Calculations with PBE in VASP 6.6.1 gave the c-axis product of resistivity and mean free path and degree of spin polarisation near the Fermi level shown below for 17 crystals that contain cobalt.

```
crystal,c-axis product of resistivity and mean free path (×10⁻¹⁶ Ω m²),degree of spin polarisation (%)
Co2NiRu (P-6m2),8.48,46.1
Co2AgRh (P3m1),15.62,35.0
Co2NiCu (P-6m2),9.79,65.8
CoNi2Pd (R3m),8.58,73.2
Mn2CoNi (P4/mmm),12.48,45.9
CoNi2Pd (P-6m2),10.69,71.7
CoNi2Pt (R-3m),9.96,72.0
Co2Cu (CdI2 type),9.82,55.0
AlCo (NiAs type),5.42,37.4
CoCuRu (I4mm),9.75,0.1
MnCoNiPt (P4mm),7.87,3.5
CoCu (P-3m1),10.63,43.5
Co3Cu (R-3m),8.84,68.8
Ti2AlCo (P4/mmm),12.15,10.1
CoMo (R-3m),6.52,8.3
CoCuPt (I4mm),9.87,61.6
AlCoAgPt (P4mm),15.13,55.3
```

The c-axis product of resistivity and mean free path is largest for Co2AgRh, at 15.62 ×10⁻¹⁶ Ω m², and smallest for AlCo, at 5.42 ×10⁻¹⁶ Ω m². No clear relation between the c-axis product of resistivity and mean free path and the degree of spin polarisation near the Fermi level is apparent in these data. The c-axis product of resistivity and mean free path of Co2Cu, 9.82 ×10⁻¹⁶ Ω m², is close to that of CoCuRu, 9.75 ×10⁻¹⁶ Ω m². Their degrees of spin polarisation near the Fermi level differ clearly: 55.0 % against 0.1 %.